In the following table, 18 films with (010) faces are compared by their minimum direct gap, ionisation energy and surface energy. These values come from calculations with r2SCAN+D3(BJ) in the unnamed plane-wave code.

| crystal | crystal structure | film | minimum direct gap (eV) | ionisation energy (eV) | surface energy (J/m²) |
|---|---|---|---|---|---|
| YTaO4(010) | P2/c | 5.5 Å | 5.306 | 7.97 | 0.940 |
| SiGeO4(010) | Cmmm | 9.2 Å | 2.865 | 7.86 | 1.617 |
| NbAlO4(010) | Pbcn | 5.6 Å | 4.445 | 7.76 | 1.073 |
| ScTaO4(010) | P2/c | 17.0 Å | 4.598 | 7.32 | 1.250 |
| KNa2Cl3(010) | Immm | 14.8 Å | 5.785 | 6.71 | 0.230 |
| Nb2O5(010) | Pmmn | 6.4 Å | 3.248 | 6.08 | 0.946 |
| SiGeSnN4(010) | P2_1/m | 7.8 Å | 0.480 | 5.87 | 2.192 |
| Al2GaAsP2(010) | Imm2 | 3.9 Å | 2.386 | 5.85 | 0.873 |
| Zn2SiO4(010) | Pbam | 14.0 Å | 2.610 | 5.77 | 1.426 |
| LaSbO4(010) | Pbcn | 12.9 Å | 3.496 | 5.46 | 1.190 |
| GaIn2AsP2(010) | Cc | 18.5 Å | 1.376 | 5.35 | 0.838 |
| AlGaInAs3(010) | Imm2 | 8.3 Å | 1.550 | 5.24 | 0.828 |
| SrAgBiSe3(010) | P2_1/m | 6.3 Å | 1.169 | 4.88 | 0.772 |
| MgZnO2(010) | C2/m | 4.5 Å | 0.669 | 4.54 | 2.471 |
| BaSe2(010) | C2/c | 9.6 Å | 1.239 | 4.45 | 0.690 |
| YGaIn2N4(010) | Cm | 3.6 Å | 1.770 | 4.29 | 1.303 |
| Lu3InN4(010) | C2/m | 8.3 Å | 0.595 | 3.50 | 2.836 |
| Sc4AlGaN6(010) | C2/m | 13.8 Å | 0.945 | 3.40 | 3.184 |

On the whole, the ionisation energy tends to be higher where the minimum direct gap is larger. YGaIn2N4(010) departs from this tendency: its minimum direct gap is larger than that of SiGeSnN4(010) (1.770 eV against 0.480 eV), yet its ionisation energy is lower (4.29 eV against 5.87 eV). Looking at the minimum direct gap, the two ends of the range are KNa2Cl3(010) with 5.785 eV and SiGeSnN4(010) with 0.480 eV.